**Computed values for crystals that contain germanium: exciton binding energy and refractive index at 589 nm with excitons**

For 8 crystals that contain germanium I ran HSE06+BSE calculations in VASP. The table shows the resulting exciton binding energy and refractive index at 589 nm with excitons. The structures were relaxed beforehand with HSE06, not with the method used for these values. I didn't compute the mean atomic mass. It is simply worked out from the formula.

```
crystal             mean atomic mass (u)  binding energy of the lowest direct exciton (eV)  refractive index at 589 nm, with excitons
BaGeF6 (R-3m)                      40.49                                               2.3                                        1.6
SiGeO4 (I-4)                       27.45                                               1.5                                        1.6
GeO2 (I-42d)                       34.88                                               1.3                                        1.7
GeO2 (P4_12_12)                    34.88                                               1.0                                        1.8
ZrHfSiGeO8 (I-4m2)                 41.54                                               0.7                                        2.0
ZrGeO4 (I4_1/a)                    37.98                                               0.5                                        2.2
TiGeO4 (I-4m2)                     30.75                                               0.6                                        2.3
GeS2 (I-42d)                       45.58                                               0.6                                        2.6
```

The exciton binding energy ranges from 0.5 eV for ZrGeO4 up to 2.3 eV for BaGeF6. I see a tendency for a higher refractive index at 589 nm with excitons to come with a smaller exciton binding energy, with a few entries that don't follow it. One case that doesn't fit is GeS2 compared with ZrGeO4. The refractive index at 589 nm with excitons of GeS2 is 2.6 and that of ZrGeO4 is 2.2, but the exciton binding energy of GeS2 (0.6 eV) is larger than the 0.5 eV of ZrGeO4.